### Lattice parameter c, Drude plasma energy and mean nearest-neighbour distance for crystals of space group P4mm that contain rhodium

Here we collect 6 crystals of space group P4mm that contain rhodium. For each one the table gives the lattice parameter c, Drude plasma energy and mean nearest-neighbour distance, calculated with PBE using VASP.

| crystal | c (Å) | Drude plasma energy (eV) | mean nearest-neighbour distance (Å) |
|---|---|---|---|
| PtRhIr2 | 7.79 | 7.493 | 2.71 |
| TaAlCoRh | 6.76 | 5.154 | 2.56 |
| TiAlCoRh | 5.81 | 3.233 | 2.56 |
| FePdRh2 | 7.58 | 5.355 | 2.65 |
| PtRhRu2 | 7.74 | 7.898 | 2.67 |
| Al3NiRhRu | 8.71 | 4.299 | 2.55 |

Among these crystals, PtRhRu2 has the highest Drude plasma energy (7.898 eV) and TiAlCoRh the lowest (3.233 eV). If you compare pairs of crystals, the one with the larger mean nearest-neighbour distance mostly also has the higher Drude plasma energy. The tendency does not hold for PtRhIr2 and PtRhRu2. The mean nearest-neighbour distance of PtRhIr2 is 2.71 Å and that of PtRhRu2 is 2.67 Å, but the Drude plasma energy of PtRhIr2 (7.493 eV) is lower than that of PtRhRu2 (7.898 eV). Crystals that contain aluminium (3 of them) have a mean Drude plasma energy of 4.229 eV, whereas the other crystals average 6.915 eV.